# Band gap and effective electron mass of single layers

We calculated the band gap and effective electron mass of 8 single layers with r2SCAN, using GPAW. The table collects the results.

| crystal | band gap (eV) | electron mass (mₑ) |
|---|---|---|
| BaIn2Te4 | 0.91 | 0.3 |
| ZnSnTe2 | 1.23 | 0.3 |
| Mo3Te3Se2S | 1.28 | 0.6 |
| W2MoSe2S4 | 1.74 | 0.4 |
| Al3GaIn4Se2S6 | 2.49 | 0.3 |
| TlF | 4.01 | 0.4 |
| PH6CF | 4.94 | 0.8 |
| CsF | 5.13 | 0.9 |

The band gap ranges from 0.91 eV for BaIn2Te4 up to 5.13 eV for CsF. Crystals with a larger band gap mostly have a larger effective electron mass too. Mo3Te3Se2S and Al3GaIn4Se2S6 are one counterexample. The band gap of Al3GaIn4Se2S6 (2.49 eV) is larger than that of Mo3Te3Se2S (1.28 eV), but the effective electron mass of Al3GaIn4Se2S6 (0.3 mₑ) is smaller than that of Mo3Te3Se2S (0.6 mₑ). The 3 crystals that contain fluorine have a mean band gap of 4.69 eV. The others average 1.53 eV.